**Crystals that contain vanadium and their calculated Poisson's ratio, longitudinal speed of sound, Debye temperature and volume per atom**

What you see in the table are the Poisson's ratio, longitudinal speed of sound, Debye temperature and volume per atom of 12 crystals that contain vanadium, calculated with PET-OMat-S using UPET.

| crystal | structure | Poisson's ratio | longitudinal speed of sound (km/s) | elastic Debye temperature (K) | volume per atom (Å³) |
|---|---|---|---|---|---|
| VBO3 | R-3c | 0.315 | 8.7 | 713 | 9.401 |
| VWN2 | C2/c | 0.224 | 7.6 | 702 | 9.528 |
| Ti2Ta2VN5 | P-6m2 | 0.224 | 7.7 | 697 | 10.065 |
| ZrHfV2N4 | Cmmm | 0.263 | 7.1 | 605 | 10.642 |
| NbVC2 | P-6 | 0.321 | 7.6 | 581 | 11.115 |
| Hf3VWC5 | R3m | 0.223 | 6.4 | 564 | 11.326 |
| TiVW2N2 | C222_1 | 0.338 | 5.2 | 379 | 11.886 |
| ZrV2C | Cmcm | 0.264 | 7.1 | 570 | 12.941 |
| V2WMo | Heusler | 0.395 | 5.2 | 299 | 14.573 |
| VMoGe4 | Cmme | 0.196 | 6.0 | 494 | 15.151 |
| HfVAsP | Imm2 | 0.287 | 5.2 | 368 | 16.717 |
| Li6VBr4Cl4 | I4/mmm | 0.233 | 3.9 | 275 | 20.460 |

The volume per atom spans from 9.401 Å³ for VBO3 up to 20.460 Å³ for Li6VBr4Cl4. If you sort by Debye temperature, the volume per atom tends to drop as you go along. It is a tendency, not a strict rule. ZrV2C and Hf3VWC5 go against the trend. ZrV2C has the higher Debye temperature of the two (570 K versus 564 K), but its volume per atom of 12.941 Å³ is larger than the 11.326 Å³ we get for Hf3VWC5. Group the crystals into those that contain nitrogen, 4 of them, and the others. The mean volume per atom is 10.530 Å³ for the first group and 13.960 Å³ for the second.